**The maximum shift of a host atom, defect formation energy and outward shift of the neighbours of nitrogen vacancies**

Here we collect calculated values of the maximum shift of a host atom, defect formation energy and outward shift of the neighbours for 14 nitrogen vacancies. Every value comes from PET-OMAD-S calculations run in UPET 0.3.1.

```
crystal      crystal structure                                                     defect  max. shift of a host atom (Å)  defect formation energy (eV)  mean outward shift of neighbours (Å)
Al6PN5                    P3m1                  N vacancy (site 2 of 5), cell of 35 atoms                           0.07                         5.266                                −0.018
TaNbCN                    P3m1                                N vacancy, cell of 35 atoms                           0.02                         3.579                                 0.016
HfTi3C2N2                 Pmm2                  N vacancy (site 1 of 2), cell of 31 atoms                           0.10                         3.566                                 0.066
Ti2NO                     R-3m                                N vacancy, cell of 27 atoms                           0.05                         3.289                                −0.009
Al4Ga2As3N3               P3m1                 N vacancy (next to 4 Al), cell of 35 atoms                           0.42                         3.132                                 0.073
ZrHfTi2N4                 C2/m  N vacancy (next to 2 Hf, 3 Ti and 1 Zr), cell of 31 atoms                           0.09                         3.070                                 0.054
Al2Ga2AsN3                  Pm                  N vacancy (site 1 of 3), cell of 31 atoms                           1.38                         2.901                                −0.117
Sc5InN6                   C2/m        N vacancy (next to 2 In and 4 Sc), cell of 35 atoms                           0.14                         2.528                                 0.028
Y3Sc2InN6                 Pmm2                  N vacancy (site 4 of 6), cell of 23 atoms                           0.13                         2.491                                 0.010
AlGa6P4N3                  R3m                  N vacancy (site 2 of 3), cell of 55 atoms                           0.32                         2.381                                −0.004
NbN                  NiAs type                                N vacancy, cell of 35 atoms                           0.02                         2.373                                −0.016
TiWN2                     P3m1         N vacancy (next to 3 Ti and 1 W), cell of 31 atoms                           0.23                         2.265                                −0.166
W3Mo5N8                     Cm                  N vacancy (site 3 of 6), cell of 31 atoms                           0.11                         2.179                                −0.015
Mg3ZnN                   Pm-3m                                N vacancy, cell of 39 atoms                           0.08                         1.296                                 0.045
```

The mean maximum shift of a host atom is 0.71 Å among the 3 crystals that contain gallium and 0.09 Å among those that do not. Knowing the maximum shift of a host atom of a crystal here tells us little about its defect formation energy. The defects are neutral, and their energies refer to atoms exchanged with the pure elements.